**Calculated shear modulus, elastic constant C12, transverse speed of sound and elastic constant C11 of crystals of space group R3m**

Below are 15 crystals of space group R3m with their shear modulus, elastic constant C12, transverse speed of sound and elastic constant C11. All values are calculated, with MACE-MPA-0 in MACE 0.3.16.

| crystal | shear modulus (GPa) | C12 (GPa) | transverse speed of sound (km/s) | C11 (GPa) |
|---|---|---|---|---|
| MgAlGa3CdS8 | 28.0 | 61 | 2.74 | 132.36 |
| ZnCuTeS | 14.9 | 41 | 1.69 | 74.05 |
| KScPBr | 18.5 | 25 | 2.51 | 65.26 |
| Cd2AgAuSb2 | 9.8 | 56 | 1.07 | 76.03 |
| NaSbTeSe | 14.6 | 22 | 1.72 | 58.49 |
| CoNi3Ag4 | 45.5 | 106 | 2.19 | 215.76 |
| YSc2Al2As5 | 36.5 | 50 | 2.73 | 128.83 |
| Al4AsP3 | 42.0 | 65 | 3.95 | 159.74 |
| AlGaO3 | 97.4 | 194 | 4.46 | 341.98 |
| WSiC2 | 87.2 | 85 | 3.20 | 316.89 |
| Si13Ge | 48.3 | 53 | 4.38 | 161.02 |
| ZrHfPb2O6 | 57.3 | 97 | 2.57 | 231.52 |
| GeSnC3 | 52.1 | 138 | 2.96 | 215.25 |
| Al3B2As3P2 | 36.5 | 57 | 3.26 | 136.33 |
| Ga4InSbP4 | 32.8 | 41 | 2.71 | 109.35 |

As a rule, the shear modulus and the transverse speed of sound rise together in this table, though not in every case. I note ZrHfPb2O6 and Al3B2As3P2 as one departure from the rule. The shear modulus of ZrHfPb2O6 (57.3 GPa) is higher than that of Al3B2As3P2 (36.5 GPa), and still its transverse speed of sound, 2.57 km/s, is lower than 3.26 km/s. I split the table into the 3 crystals that contain antimony and the others. The mean transverse speed of sound is 1.83 km/s for the first group and 3.05 km/s for the second. The transverse speed of sound of AlGaO3, 4.46 km/s, is the highest in the table, and that of Cd2AgAuSb2, 1.07 km/s, is the lowest.